## Crystals that contain oxygen: maximum atomic spin moment, mean nearest-neighbour distance and density

The following table reports calculated maximum atomic spin moment, mean nearest-neighbour distance and density for 19 crystals that contain oxygen. The calculations were made with PBEsol, and VASP 6.6.1 was used throughout. Unlike the other columns, the mean atomic mass requires no calculation, being fixed by the formula.

```
crystal,structure,max. spin moment of an atom (μB),mean nearest-neighbour distance (Å),mean atomic mass (u),density (g/cm³)
LaFe2BiO6,R3,3.44,2.02,55.56,8.2
Ba2CuWO6,I4/mmm,0.55,2.13,61.80,7.8
CeRuPO,P4/nmm,0.48,2.31,72.04,7.7
GdO,zinc blende,6.77,2.30,86.62,7.7
MnCd2O4,I4/mmm,2.51,1.97,49.11,7.3
ZrMn2PbO6,R3,4.16,2.00,50.43,7.1
Pr2TiZnO6,Fm-3m,1.91,2.08,49.11,7.0
SrFe2SnO6,Fm-3m,2.62,2.05,41.40,6.4
BaYMnCuO5,P4mm,3.29,2.05,47.19,6.3
LaNdZr2O7,Imma,2.83,2.15,52.51,6.3
Ba2CoCuO6,P-3m1,0.73,2.06,49.31,6.2
Ti2VWO8,Cmm2,1.53,1.94,38.21,6.1
Sc2TiBiO6,R3,0.31,2.04,44.28,6.0
HfTi2VO8,Cmmm,0.86,1.94,37.76,5.9
Mn2CoO4,spinel,2.18,1.92,33.26,5.8
VMn3Cu2O8,R-3m,2.52,1.94,33.63,5.7
LaSc2FeO6,R3,3.96,2.06,38.07,5.2
Ti2AlGaO6,R3,0.87,1.92,28.84,4.9
FeH4Cl2O2,C2/m,3.54,1.36,18.09,2.6
```

The values of density lie between 2.6 g/cm³, found for FeH4Cl2O2, and 8.2 g/cm³, found for LaFe2BiO6. As a rule, the mean atomic mass and the density rise together in this table, although individual crystals may depart from this. Compare LaNdZr2O7 and MnCd2O4: the mean atomic mass is higher for LaNdZr2O7 (52.51 u against 49.11 u), whereas the density of LaNdZr2O7 is lower (6.3 g/cm³ against 7.3 g/cm³). This does not follow the tendency. The volume per atom of LaNdZr2O7 is 13.80 Å³, while that of MnCd2O4 is 11.24 Å³. This difference accounts for the lower density of LaNdZr2O7, even though its atoms are heavier.